### On the maximum shift of a host atom, defect formation energy and outward shift of the neighbours of hafnium vacancies in crystals that contain selenium

The table lists the maximum shift of a host atom, defect formation energy and outward shift of the neighbours of 12 hafnium vacancies in crystals that contain selenium, calculated with PBE+D3(BJ) in the unnamed plane-wave code.

| crystal | crystal structure | defect | max. shift of a host atom (Å) | defect formation energy (eV) | mean outward shift of neighbours (Å) |
|---|---|---|---|---|---|
| Hf5Se3S7 | P3m1 | Hf vacancy (site 3 of 5), cell of 44 atoms | 1.9 | 6.57 | 0.256 |
| HfSeS | P3m1 | Hf vacancy, +1.5% biaxial strain in the (0001) plane, cell of 26 atoms | 1.0 | 7.10 | 0.208 |
| ZrHf2Te3Se3 | P3m1 | Hf vacancy (site 2 of 2), cell of 35 atoms | 0.4 | 4.68 | 0.066 |
| ZrHfTe2Se2 | P3m1 | Hf vacancy, cell of 23 atoms | 0.4 | 4.83 | 0.063 |
| Hf2TeSe2S | P3m1 | Hf vacancy (next to 3 Se and 3 Te), cell of 23 atoms | 0.4 | 4.75 | 0.055 |
| Hf3Sn3Te4Se2S6 | P3 | Hf vacancy, cell of 35 atoms | 1.6 | 4.95 | 0.051 |
| ZrHf3Se3S5 | Cm | Hf vacancy (next to 4 S and 2 Se), cell of 23 atoms | 0.9 | 6.48 | 0.021 |
| ZrHf2Se6 | R-3 | Hf vacancy, cell of 35 atoms | 0.1 | 6.99 | -0.007 |
| Hf3Se5S | Cm | Hf vacancy (next to 1 S and 5 Se), cell of 26 atoms | 0.2 | 7.13 | -0.051 |
| Hf3SnSe8 | P-3m1 | Hf vacancy, cell of 35 atoms | 0.3 | 7.01 | -0.053 |
| HfTaTeSe3 | Pm | Hf vacancy (next to 3 Se and 3 Te), cell of 23 atoms | 0.2 | 3.75 | -0.094 |
| Zr2Hf3Se10 | P-3m1 | Hf vacancy (site 1 of 2), cell of 44 atoms | 0.1 | 7.23 | -0.106 |

On the whole, a larger outward shift of the neighbours goes with a larger maximum shift of a host atom. The Hf vacancy in ZrHf2Te3Se3 and the Hf vacancy in Hf3Sn3Te4Se2S6 depart from this pattern. The outward shift of the neighbours is larger for the Hf vacancy in ZrHf2Te3Se3 (0.066 Å) than for the Hf vacancy in Hf3Sn3Te4Se2S6 (0.051 Å), yet the maximum shift of a host atom of the Hf vacancy in ZrHf2Te3Se3, at 0.4 Å, is smaller than the 1.6 Å found for the Hf vacancy in Hf3Sn3Te4Se2S6. A mean maximum shift of a host atom of 1.0 Å is found for the 6 crystals that contain sulfur, compared with 0.2 Å for the rest. The defects carry no charge, and atoms removed or added are exchanged with the pure elements.